This table gives calculated values of volume per atom, lattice parameter c and density for 7 crystals of space group P4/nmm that contain rhodium. The calculations were done with MACE-MPA-0 in MACE 0.3.16. The mean atomic mass is included for comparison. It follows from the formula rather than from the calculations.

| crystal | volume per atom (Å³) | c (Å) | mean atomic mass (u) | density (g/cm³) |
|---|---|---|---|---|
| CoRh | 12.797 | 7.21 | 81 | 10.5 |
| CeRh2As2 | 18.317 | 9.91 | 99 | 9.0 |
| CeRh2P2 | 16.516 | 9.59 | 82 | 8.2 |
| LaRh2As2 | 18.873 | 9.92 | 99 | 8.7 |
| NiRhAs | 13.373 | 6.21 | 79 | 9.8 |
| NdRh2As2 | 18.485 | 9.89 | 100 | 9.0 |
| PtRh | 14.888 | 7.84 | 149 | 16.6 |

There is a tendency here: the larger the volume per atom, the larger the lattice parameter c. It does not hold for every pair. Compared with CoRh, NiRhAs has the larger volume per atom (13.373 Å³ against 12.797 Å³), yet its lattice parameter c of 6.21 Å is smaller than the 7.21 Å of CoRh. The largest lattice parameter c in this table is that of LaRh2As2, 9.92 Å, while the smallest is that of NiRhAs, 6.21 Å.